This section reports calculated density and volume per atom for 12 crystals of three elements. All values come from r2SCAN calculations carried out in the unnamed code.

```
crystal	density (g/cm³)	volume per atom (Å³)
Hf4AlN3 (P6_3/mmc)	11.941	13.6
LaCdIr (P-62m)	10.686	23.0
NiRuGe2 (P2_1)	9.438	13.4
HfPb3O8 (Immm)	9.393	13.7
Ru2SiGe3 (P3m1)	7.315	17.0
MgZn4O5 (I4/mmm)	6.301	9.6
V4C3O (Cmmm)	5.890	9.0
LiSbSe2 (I4_1/amd)	5.162	23.1
SnSiO3 (P2/c)	4.854	13.3
YVO4 (I4_1/a)	4.781	11.8
Mg2InN (R-3m)	4.347	16.9
Si2GeSn (P-4m2)	4.246	24.2
```

There is no evident trend linking the density to the volume per atom across these entries. Density equals mean atomic mass over volume per atom. When these are given in u and Å³ respectively, the result is multiplied by 1.6605 to express it in g/cm³.